## Electron affinity, ionisation energy and minimum direct gap for a set of films with (11-20) faces

Calculations with HSE06@PBE in GPAW give the electron affinity, ionisation energy and minimum direct gap of the 11 films with (11-20) faces listed here. The geometries come from an earlier relaxation with PBEsol.

\begin{tabular}{lrrrrr}
\hline
crystal & crystal structure & film & electron affinity (eV) & ionisation energy (eV) & minimum direct gap (eV) \\
\hline
MgZnO2(11-20) & – & 8 Å, Zn at the surface & 3.29 & 6.968 & 3.8 \\
GaAlN2(11-20) & R3m & 9.4 Å & 3.24 & 6.580 & 3.5 \\
MgZnSe2(11-20) & P3m1 & 8.2 Å & 3.32 & 6.702 & 3.4 \\
ZnSe(11-20) & wurtzite & 8.0 Å & 3.33 & 6.518 & 3.2 \\
BaPbS2(11-20) & R-3m & 8.7 Å & 1.72 & 4.442 & 2.8 \\
BaZrS3(11-20) & P3m1 & 8.9 Å & 2.26 & 4.948 & 2.8 \\
CdTe(11-20) & wurtzite & 6.9 Å & 3.33 & 5.881 & 2.6 \\
AlGaInN3(11-20) & P3m1 & 9.8 Å & 4.06 & 6.128 & 2.1 \\
Si2Sn(11-20) & P3m1 & 8.2 Å, H-capped & 3.21 & 4.979 & 1.8 \\
AlBPN(11-20) & R3m & 4.7 Å & 4.32 & 5.713 & 1.4 \\
SrAlGeH(11-20) & P3m1 & 8.5 Å & 3.20 & 4.187 & 1.3 \\
\hline
\end{tabular}

The ionisation energy generally follows the minimum direct gap. A larger minimum direct gap usually comes with a higher ionisation energy, though not in every case. One counterexample is BaPbS2(11-20), whose minimum direct gap of 2.8 eV is larger than that of AlBPN(11-20) (1.4 eV), although its ionisation energy, 4.442 eV, is lower than the 5.713 eV of AlBPN(11-20). BaZrS3(11-20) is another exception: it has the larger minimum direct gap (2.8 eV against 2.1 eV for AlGaInN3(11-20)), yet its ionisation energy is lower, at 4.948 eV compared with 6.128 eV. On average, the ionisation energy is 6.729 eV for the 3 crystals that contain zinc and 5.357 eV for the rest. The highest ionisation energy in the table belongs to MgZnO2(11-20) (6.968 eV), the lowest to SrAlGeH(11-20) (4.187 eV).